Scope: 13 crystals that contain tin. Quantities: effective hole mass, effective electron mass and maximum zone-centre phonon frequency without LO shift. Method: r2SCAN, run in the unnamed plane-wave code. No calculation is needed for the mean atomic mass, which follows from the formula.

```
crystal,mean atomic mass (u),hole mass (mₑ),electron mass (mₑ),"max. phonon at Γ, no LO shift (cm⁻¹)"
SiGeSn2O8 (I-4m2),38.84,2.7,0.250,969.7
HfSiSn2O8 (Cmmm),47.67,1.8,0.318,822.0
SiGeSn2O8 (Cmmm),38.84,1.4,0.260,833.9
BaHfTiSnO6 (F-43m),57.84,0.9,0.762,815.6
HfSnS4 (Imma),70.91,0.7,0.239,335.9
PtSnS4 (Imma),73.67,0.7,0.454,344.8
Si7SnC8 (Pm),25.71,0.7,0.347,926.6
MgSnSe3 (R-3),75.99,0.7,0.089,245.5
BaSnS2 (P2_1/c),80.04,0.5,0.661,290.8
Cs2Sn2O3 (R-3m),78.75,0.3,0.323,665.2
SnC (R3m),65.36,0.2,0.092,660.5
SnC (P6_3mc),65.36,0.2,0.091,662.2
Mg2SnSe3 (Immm),67.37,0.2,0.339,238.0
```

Sorting by effective electron mass gives no clear ordering of the effective hole mass.